Here 17 point defects in crystals that contain barium are set side by side by their distance to the site's neighbours, substitution energy and change in volume per atom. Every value was computed with PBEsol using VASP 6.6.1.

| crystal | crystal structure | defect | mean distance to neighbours (Å) | substitution energy (eV) | change in volume (%) |
|---|---|---|---|---|---|
| Ba2ZrHfO6 | P4/mmm | As-doped, cell of 30 atoms | 2.5437 | 7.75 | 4.8 |
| BaSr2Hf3O9 | P4/mmm | P-doped, cell of 30 atoms | 2.5083 | 7.34 | 4.3 |
| Ba2ZrTiO6 | Fm-3m | Fe-doped, cell of 40 atoms | 1.9714 | 6.51 | −0.6 |
| BaLiF3 | cubic perovskite | Zn-doped, cell of 40 atoms | 2.0219 | 5.94 | 2.8 |
| Ba2TaRuO6 | Fm-3m | Ge-doped, cell of 40 atoms | 1.9366 | 5.64 | −1.3 |
| BaSrI2F2 | P2_1/m | S-doped, cell of 24 atoms | 3.0593 | 5.18 | −0.8 |
| Ba2HfTiO6 | Fm-3m | Rb-doped, cell of 40 atoms | 2.9197 | 4.44 | 0.0 |
| BaSnO3 | cubic perovskite | Pb-doped, cell of 35 atoms | 2.9356 | 4.23 | −0.4 |
| BaPd5 | P6/mmm | Cs-doped, cell of 36 atoms | 3.4022 | 3.10 | 0.4 |
| BaFe2AsP | I4mm | Cs-doped, cell of 25 atoms | 3.6407 | 1.96 | 1.9 |
| Ba2LaTaCu2O8 | P4/mmm | Ag-doped, cell of 28 atoms | 2.1037 | 1.07 | 1.9 |
| BaMg2 | P6_3/mmc | La-doped, cell of 36 atoms | 3.7740 | 0.25 | −1.5 |
| BaZrO3 | cubic perovskite | Sr-doped, cell of 40 atoms | 2.9313 | 0.19 | −0.5 |
| BaAu5 | P6/mmm | La-doped, cell of 36 atoms | 3.4879 | −0.01 | −0.8 |
| BaSrSi4 | P2/m | As-doped, cell of 24 atoms | 2.5069 | −0.01 | 0.6 |
| BaRh2As2 | I4/mmm | P-doped, cell of 25 atoms | 2.3119 | −0.50 | −0.7 |
| Ba4Ta2O9 | P6_3/m | Sr-doped, cell of 30 atoms | 2.4251 | −0.75 | −3.6 |

Knowing the distance to the site's neighbours of a crystal here says little about its substitution energy, as the two do not follow each other in any clear way. Among the 3 entries that contain tantalum, the mean distance to the site's neighbours is 2.1551 Å, while for the others it is 2.8582 Å. Ge-doped Ba2TaRuO6 has the smallest distance to the site's neighbours in the table (1.9366 Å), and La-doped BaMg2 the largest (3.7740 Å). Although Rb-doped Ba2HfTiO6 and Sr-doped BaZrO3 share almost the same distance to the site's neighbours, namely 2.9197 Å and 2.9313 Å, they differ markedly in substitution energy, with 4.44 eV and 0.19 eV.

The defects considered here are neutral, and their energies refer to atoms exchanged with the pure elements.